**Maximum gap near the Fermi level, defect formation energy and maximum shift of a host atom of point defects in crystals that contain zinc**

The table below lists the maximum gap near the Fermi level, defect formation energy and maximum shift of a host atom of 11 point defects in crystals that contain zinc, all calculated with PBEsol in SIESTA.

| crystal | crystal structure | defect | max. gap near the Fermi level (eV) | defect formation energy (eV) | max. shift of a host atom (Å) |
|---|---|---|---|---|---|
| ZnS | wurtzite | F interstitial, cell of 37 atoms | 2.578 | −1.222 | 0.20 |
| MgZnHgTe3 | P3m1 | Mg-on-Zn antisite, cell of 24 atoms | 0.662 | −1.123 | 0.13 |
| Mg3Zn5Se4S4 | Pm | O interstitial, cell of 33 atoms | 1.685 | −0.609 | 0.67 |
| ZnBeSe2 | P3m1 | Zn vacancy, cell of 35 atoms | 2.276 | 2.599 | 0.28 |
| MgZn3O4 | Pm-3m | Zn-on-Mg antisite, cell of 32 atoms | 1.237 | 2.802 | 0.01 |
| MgZnSe2 | R3m | Se vacancy (next to 3 Mg and 1 Zn), cell of 27 atoms | 1.821 | 3.599 | 0.62 |
| Zn5HgSe6 | Pm | Se vacancy (site 3 of 6), cell of 23 atoms | 0.873 | 3.810 | 0.95 |
| MgZn3S4 | P3m1 | S vacancy (site 1 of 4), +1% biaxial strain in the (0001) plane, cell of 31 atoms | 2.026 | 4.377 | 0.72 |
| InGaZnO4 | R3m | Ag interstitial, cell of 29 atoms | 0.470 | 4.480 | 0.17 |
| MgZn4O5 | R3m | Zn vacancy (site 2 of 4), cell of 29 atoms | 1.133 | 6.046 | 0.18 |
| MgZnO2 | R3m | Mg vacancy, cell of 27 atoms | 1.843 | 8.844 | 0.16 |

In this set, the defect formation energy was highest for the Mg vacancy in MgZnO2, with 8.844 eV, and lowest for the F interstitial in ZnS, with −1.222 eV. In this table, the maximum gap near the Fermi level and the defect formation energy showed no clear relation.

All defects were treated as neutral. Their energies were taken relative to the pure elements, with which the atoms were exchanged.